Ionisation energy and minimum direct gap of films with (110) faces

10 films with (110) faces listed. Their ionisation energy and minimum direct gap were calculated with r2SCAN, run in VASP 6.6.1.

```
crystal      crystal structure             film  ionisation energy (eV)  minimum direct gap (eV)
MgTe(110)          zinc blende            4.6 Å                     6.3                     3.50
TlI(110)             CsCl type            8.9 Å                     5.7                     2.38
AlSb(110)          zinc blende            6.6 Å                     5.2                     0.68
SnPbO3(110)               Cmcm            6.2 Å                     5.6                     2.19
AlPO4(110)              C222_1            5.1 Å                     8.8                     6.66
Si(110)                   Ia-3  9.3 Å, H-capped                     4.7                     0.77
Li2ClF(110)             P4/mmm            7.1 Å                     7.7                     7.06
Ca2AuN(110)               Cmcm            3.4 Å                     2.6                     0.85
PbSe(110)            rock salt           11.0 Å                     4.6                     0.37
GaCuS2(110)              I-42d            5.6 Å                     5.7                     1.54
```

Crystals with a higher ionisation energy mostly have a larger minimum direct gap too. Not without exceptions. Not all pairs follow. For AlSb(110), ionisation energy is 5.2 eV and minimum direct gap is 0.68 eV. For Ca2AuN(110), ionisation energy is 2.6 eV and minimum direct gap is 0.85 eV. So the higher ionisation energy comes with the smaller minimum direct gap here. Li2ClF(110) has the largest minimum direct gap in the table, 7.06 eV. PbSe(110) has the smallest, 0.37 eV.